### Density of states near the Fermi level and surface energy of films with (11-20) faces

For 9 films with (11-20) faces, the density of states near the Fermi level and surface energy were obtained from PBE calculations carried out with FLEUR, and the results are collected in the following table.

| crystal | crystal structure | film | DOS within 0.2 eV of the Fermi level (states/eV per atom) | surface energy (J/m²) |
|---|---|---|---|---|
| Ir(11-20) | hcp | 8.3 Å | 1.179 | 2.71 |
| RhRu(11-20) | R-3m | 8.1 Å | 1.521 | 2.66 |
| Ti2O(11-20) | CdI2 type | 7.4 Å | 0.910 | 2.13 |
| TaAl(11-20) | R-3m | 8.8 Å | 0.737 | 1.91 |
| TiCu(11-20) | WC type | 8.1 Å | 1.214 | 1.51 |
| AgPt(11-20) | WC type | 5.6 Å | 0.569 | 1.40 |
| Al(11-20) | hcp | 5.7 Å | 0.478 | 0.91 |
| CuAuSn2(11-20) | P-3m1 | 8.6 Å | 0.446 | 0.67 |
| PdBi(11-20) | NiAs type | 13.0 Å | 0.569 | 0.66 |

Of all the entries, Ir(11-20) shows the highest surface energy (2.71 J/m²) and PdBi(11-20) the lowest (0.66 J/m²). As a rule, those crystals whose surface energy is higher also have a density of states near the Fermi level that is higher. An exception is Ti2O(11-20) compared with TiCu(11-20). Its surface energy is higher: 2.13 J/m² versus 1.51 J/m². Its density of states near the Fermi level is lower: 0.910 states/eV per atom versus 1.214 states/eV per atom.